Using VASP at the PBE level, I obtained the density and volume per atom of 10 crystals of two elements, as listed below. Unlike the other columns, the mean atomic mass comes from the formula and not from any calculation.

| crystal | structure | density (g/cm³) | mean atomic mass (u) | volume per atom (Å³) |
|---|---|---|---|---|
| BeH2 | C2/m | 0.78 | 4 | 7.9 |
| SiN | CsCl type | 3.92 | 21 | 8.9 |
| HfH5 | P-62m | 7.99 | 31 | 6.4 |
| ScS4 | Cmmm | 2.92 | 35 | 19.7 |
| AlFe | I4_1/amd | 5.43 | 41 | 12.7 |
| SnF3 | R-3 | 3.93 | 44 | 18.6 |
| BiH2 | Pnnm | 7.44 | 70 | 15.7 |
| CdS | Immm | 5.75 | 72 | 20.9 |
| GaSe5 | P-62m | 5.79 | 77 | 22.2 |
| Sm3Ta | Cu3Au type | 9.31 | 158 | 28.2 |

Crystals with a larger volume per atom mostly have a higher mean atomic mass as well. One counterexample is ScS4 compared with BiH2. Its volume per atom is larger (19.7 Å³ versus 15.7 Å³), while its mean atomic mass is lower (35 u versus 70 u).